Calculated elastic constant C12 and volume per atom for crystals of space group R3m

SevenNet 0.13.0 was used with SevenNet-l3i5 for all entries. The table holds elastic constant C12 and volume per atom. It covers 11 crystals of space group R3m.

\begin{tabular}{lrr}
\hline
crystal & C12 (GPa) & volume per atom (Å³) \\
\hline
Al2GaB2N5 & 404.33 & 8.985 \\
Hf4CrCN4 & 214.99 & 11.362 \\
NiIrRu2Si8 & 143.25 & 14.731 \\
CoCuSi2As2 & 125.85 & 15.197 \\
ScAl2Ga2N5 & 118.40 & 11.906 \\
CoPdSO & 114.09 & 13.244 \\
CaMg2HgSe4 & 53.38 & 23.421 \\
Al4GaSb3P2 & 36.16 & 25.897 \\
In7As3P4 & 35.20 & 27.767 \\
InTlSeS & 33.40 & 26.348 \\
CdPbSe2 & 26.50 & 34.873 \\
\hline
\end{tabular}

- There is an inverse trend here. Where the elastic constant C12 is higher, the volume per atom is mostly smaller.
- Not every pair fits. NiIrRu2Si8 has the higher elastic constant C12, 143.25 GPa compared with 118.40 GPa for ScAl2Ga2N5. Its volume per atom, 14.731 Å³, is larger than the 11.906 Å³ of ScAl2Ga2N5.
- Averages help here. The 3 crystals that contain selenium reach a mean volume per atom of 28.214 Å³. The rest give a mean of 16.136 Å³.
- Among these crystals, CdPbSe2 has the largest volume per atom. Al2GaB2N5 has the smallest one.